### Table of Poisson's ratio, Debye temperature and elastic constant C44 for crystals that contain calcium

The table lists the Poisson's ratio, Debye temperature and elastic constant C44 of 9 crystals that contain calcium, calculated with SevenNet-0 in SevenNet 0.13.0.

```
crystal          structure  Poisson's ratio  elastic Debye temperature (K)  C44 (GPa)
CaSnO3    cubic perovskite             0.26                         569.54       74.4
CaAgAs               P-62m             0.33                         230.94       22.3
CaGaAsO             P6_3mc             0.27                         299.39       22.6
CaGeO3    cubic perovskite             0.23                         705.86      121.1
Ca3GeS               Pm-3m             0.30                         333.68       16.1
CaCl2             fluorite             0.37                         237.25        2.6
CaAgP                P-62m             0.35                         267.98       20.7
Ca2MgSO6             Fm-3m             0.30                         682.08       80.1
Ca3BPO3           P6_3/mmc             0.24                         479.10       31.1
```

- At the top of the range of Poisson's ratio is CaCl2 with 0.37. At the bottom is CaGeO3 with 0.23.
- In most cases, a crystal with a higher elastic constant C44 has a lower Poisson's ratio.
- The tendency does not hold for Ca2MgSO6 and Ca3BPO3: Ca2MgSO6 has the higher elastic constant C44, 80.1 GPa against 31.1 GPa, but a higher Poisson's ratio, 0.30 against 0.24.
- Grouping the crystals helps here: the 5 that contain oxygen have a mean Poisson's ratio of 0.26, the rest a mean of 0.34.